The following formation energy and volume per atom of 14 crystals of space group P4/mmm that contain oxygen come from calculations I ran in MACE with MACE-MPA-0.

```
crystal,formation energy (eV/atom),volume per atom (Å³)
Ba3Hf2TiO9,-3.4172,14.314
Ba3Hf2TaO9,-3.3567,14.647
Ba4Zr3TiO12,-3.3300,14.879
BaSr2Ti3O9,-3.2698,12.544
Sc2TiAlO6,-2.9383,10.710
Pr2MgSnO6,-2.7018,12.889
Hf2TiPb3O9,-2.6082,13.812
TiAl2BiO6,-2.2699,10.427
LiZr2AsO6,-2.1696,14.120
Li2NbSbO6,-2.0439,12.481
PrBi2IO4,-2.0433,19.657
HfSiGe2O6,-2.0191,11.974
In3ClO4,-1.3635,15.466
Ba3CaP2O,-1.3026,34.660
```

There is no evident tendency linking volume per atom and formation energy among these entries. With volume per atom values of 12.544 Å³ and 12.481 Å³, BaSr2Ti3O9 and Li2NbSbO6 are almost equal in this respect, yet their formation energy differs clearly: -3.2698 eV/atom against -2.0439 eV/atom.